## Net spin moments per atom of crystals that contain chromium

Here we give the net spin moments per atom for 6 crystals that contain chromium. These are calculated values, obtained with PBE in GPAW 26.7.0. The mean atomic mass depends only on the formula, so it is not a result of the calculations.

| crystal | net moment per atom (μB) | mean atomic mass (u) |
|---|---|---|
| Cr3SnN (Pm-3m) | 0.00 | 57.7 |
| Sr2VCrO6 (P4/mmm) | 0.21 | 37.4 |
| Cr2PI (Amm2) | 0.00 | 65.5 |
| Cr3PtN (Pm-3m) | 0.28 | 73.0 |
| LaMnCrGe2 (I-4m2) | 0.91 | 78.2 |
| CrMoB4 (P6/mmm) | 0.00 | 31.9 |

There is a general trend for the mean atomic mass and the net spin moment per atom to rise together, although it does not hold for every crystal. Compare Cr2PI and Sr2VCrO6. The mean atomic mass of Cr2PI (65.5 u) is higher than that of Sr2VCrO6 (37.4 u), but the net spin moment per atom of Cr2PI (0.00 μB) is smaller than that of Sr2VCrO6 (0.21 μB).